# Maximum atomic spin moment and degree of spin polarisation near the Fermi level for crystals that contain cobalt

Calculated maximum atomic spin moment and degree of spin polarisation near the Fermi level for 12 crystals that contain cobalt are given in the table. The calculations used LDA as implemented in Quantum ESPRESSO 7.5. These values refer to structures relaxed beforehand with r2SCAN.

```
crystal    structure  max. spin moment of an atom (μB)  degree of spin polarisation (%)
Co6WMo         P-6m2                             0.254                             0.78
Rb2CoF6        Fm-3m                             0.783                           100.00
Fe3CoB4           Pm                             1.278                            70.05
CoRu       CsCl type                             1.490                            46.75
Co2Ni             Cm                             1.700                            68.80
CoO        rock salt                             2.441                            75.79
Ba2CoWO6       Fm-3m                             2.531                           100.00
FeCo3     Cu3Au type                             2.542                            66.62
MnCo       CsCl type                             2.606                            81.74
MnCo2Pb      Heusler                             3.226                            56.01
MnCoPt6       P4/mmm                             3.675                            30.01
MnCoPd6       P4/mmm                             3.807                            46.78
```

Of the crystals listed, MnCoPd6 has the largest maximum atomic spin moment, at 3.807 μB, while Co6WMo has the smallest, at 0.254 μB. I see no clear relation between the maximum atomic spin moment and the degree of spin polarisation near the Fermi level in this table. A mean maximum atomic spin moment of 3.329 μB is found for the 4 crystals that contain manganese, compared with 1.627 μB for the remainder.